Calculated volume per atom and density of crystals with the bcc structure

The following table holds calculated volume per atom and density for 9 crystals with the bcc structure. We run all calculations with PET-MAD-S 1.6 in UPET.

| crystal | volume per atom (Å³) | density (g/cm³) |
|---|---|---|
| Mg | 22.492 | 1.79 |
| Sr | 55.735 | 2.61 |
| Al | 16.241 | 2.76 |
| Si | 14.131 | 3.30 |
| Ti | 17.319 | 4.59 |
| Ni | 10.420 | 9.35 |
| Pb | 31.266 | 11.00 |
| Tl | 30.536 | 11.11 |
| Re | 14.805 | 20.89 |

The volume per atom does not follow the density in any clear way here. The density follows from two numbers: the mean atomic mass and the volume per atom. Dividing the first, in u, by the second, in Å³, and multiplying by 1.6605 yields g/cm³. The table places Sr at one end of the volume per atom range, with 55.735 Å³, and Ni at the other, with 10.420 Å³.